Calculated surface energy, density of states near the Fermi level and mean nearest-neighbour distance for films with (11-20) faces

The table lists the surface energy, density of states near the Fermi level and mean nearest-neighbour distance of 9 films with (11-20) faces, calculated with PBEsol in the unnamed plane-wave code.

```
crystal,crystal structure,film,surface energy (J/m²),DOS within 0.2 eV of the Fermi level (states/eV per atom),mean nearest-neighbour distance (Å)
Si6GeC(11-20),R3m,9.2 Å,1.26,0.28,2.1709
GaAl3As4(11-20),P-3m1,7.5 Å,0.53,0.28,2.5770
Na2MnN2(11-20),P-3m1,4.5 Å,0.20,0.43,1.9842
CuAuSn2(11-20),P312,11.0 Å,0.82,0.43,2.6354
ZnAl3C3(11-20),R3m,6.8 Å,1.92,0.46,1.9468
RuO3(11-20),P6_322,11.8 Å,0.76,0.47,1.8224
ZrHfCO(11-20),R3m,6.5 Å,2.88,0.56,2.1617
Ta2AsP(11-20),P-6m2,5.0 Å,2.31,0.56,2.5261
NbN(11-20),WC type,5.9 Å,3.17,0.62,2.1029
```

Crystals with higher densities of states near the Fermi level mostly have higher surface energies as well. Compare Na2MnN2(11-20) and Si6GeC(11-20). With 0.43 states/eV per atom, the density of states near the Fermi level of Na2MnN2(11-20) is higher than the 0.28 states/eV per atom of Si6GeC(11-20), yet its surface energy, 0.20 J/m², is lower than 1.26 J/m².